We calculated the formation energy, density and volume per atom of 7 crystals of space group I4/mcm that contain germanium. The calculations used r2SCAN and were run in the unnamed code. The mean atomic mass comes from the formula, not from the calculations.

\begin{tabular}{lrrrr}
\hline
crystal & formation energy (eV/atom) & mean atomic mass (u) & density (g/cm³) & volume per atom (Å³) \\
\hline
CoGe2 & 0.05 & 68.06 & 8.3 & 13.67 \\
RuGe2 & -0.08 & 82.11 & 8.8 & 15.51 \\
Ir3Ge & -0.09 & 162.32 & 18.9 & 14.27 \\
Mo5Ge3 & -0.11 & 87.20 & 9.6 & 15.03 \\
Pt3Ge & -0.31 & 164.47 & 17.9 & 15.27 \\
VMo4Si2Ge & -0.36 & 70.44 & 8.2 & 14.21 \\
Pd3Ge & -0.43 & 97.97 & 10.9 & 14.89 \\
\hline
\end{tabular}

The mean atomic mass and the density tend to rise together. A higher mean atomic mass usually comes with a higher density. Pt3Ge and Ir3Ge go against this. Pt3Ge has a higher mean atomic mass (164.47 u against 162.32 u), yet its density is lower (17.9 g/cm³ against 18.9 g/cm³).

The atoms of Pt3Ge are heavier than those of Ir3Ge. Still, Pt3Ge has the lower density. The reason is its volume per atom: 15.27 Å³ against 14.27 Å³. The highest density belongs to Ir3Ge, at 18.9 g/cm³. The lowest belongs to VMo4Si2Ge, at 8.2 g/cm³.